Table of volume per atom, density and formation energy for crystals of space group R3m that contain antimony

Below are 17 crystals of space group R3m that contain antimony with their volume per atom, density and formation energy. The values come from MACE-MPA-0 calculations in MACE 0.3.16. Unlike the other columns, the mean atomic mass comes directly from the formula. Calculations of this sort leave open whether all these crystals can be made. Some have so far existed only on paper.

| crystal | volume per atom (Å³) | mean atomic mass (u) | density (g/cm³) | formation energy (eV/atom) |
|---|---|---|---|---|
| Sc2GaPt8Sb | 17.9 | 153.5 | 14.2 | -0.590 |
| VGe2Sb | 19.8 | 79.5 | 6.7 | 0.190 |
| Mg3GaAu3Sb | 20.9 | 106.9 | 8.5 | -0.297 |
| Al4SbAs2N | 21.3 | 49.2 | 3.8 | -0.311 |
| Al8SbP7 | 21.6 | 34.7 | 2.7 | -0.547 |
| GaInSbN | 22.2 | 80.1 | 6.0 | 0.085 |
| Al5SbAs4 | 24.4 | 55.6 | 3.8 | -0.401 |
| Al4Sb2AsP | 25.5 | 57.2 | 3.7 | -0.303 |
| Al5Sb2As3 | 25.7 | 60.3 | 3.9 | -0.325 |
| Al2Ga3Sb3As2 | 27.2 | 77.8 | 4.7 | -0.236 |
| Ga2In2Sb3N | 27.7 | 93.5 | 5.6 | 0.053 |
| AlGaIn2SbAs3 | 28.3 | 84.1 | 4.9 | -0.242 |
| AlGa3Sb3As | 28.3 | 84.5 | 5.0 | -0.196 |
| Al4InSb4As | 29.6 | 78.5 | 4.4 | -0.179 |
| GaAlSb2 | 29.9 | 85.1 | 4.7 | -0.168 |
| LuYBiSb | 30.0 | 148.7 | 8.2 | -0.960 |
| Ga4InSb5 | 31.1 | 100.3 | 5.4 | -0.143 |

The highest density belongs to Sc2GaPt8Sb (14.2 g/cm³) and the lowest to Al8SbP7 (2.7 g/cm³). On the whole, the mean atomic mass is higher where the density is higher.

VGe2Sb and GaAlSb2 go against this: VGe2Sb has the higher density (6.7 g/cm³ against 4.7 g/cm³), yet its mean atomic mass is lower (79.5 u against 85.1 u). The heavier atoms of GaAlSb2 would by themselves raise its density, but each occupies 29.9 Å³ against 19.8 Å³ in VGe2Sb, and this makes GaAlSb2 the less dense crystal.